# Crystals that contain iron: net spin moments per atom

Calculations with LDA in GPAW give the net spin moments per atom of the 7 crystals that contain iron listed here. Mean atomic masses are given for reference. They follow from the chemical formulas and are not results of the calculations.

```
crystal             mean atomic mass (u)  net moment per atom (μB)
FeNi (P4/mmm)                       57.3                       1.4
FeCoB (Ima2)                        41.9                       0.9
Ga2FeMoGe2 (P-4m2)                  72.8                       0.4
Fe3ReGe8 (C222)                     77.9                       0.3
TiFe3Ge8 (C222)                     66.4                       0.2
Ta2MnFe (P4/mmm)                   118.2                       0.2
Mg3FeTe4 (P-4m2)                    79.9                       0.0
```

Of the crystals in the table, FeNi has the largest net spin moment per atom at 1.4 μB, and Mg3FeTe4 has the smallest, at 0.0 μB. The net spin moment per atom and the mean atomic mass broadly move in opposite directions: where the net spin moment per atom is larger, the mean atomic mass is mostly lower. Fe3ReGe8 and TiFe3Ge8 go against this tendency. The net spin moment per atom of Fe3ReGe8 is larger (0.3 μB against 0.2 μB), while its mean atomic mass is higher: 77.9 u against 66.4 u.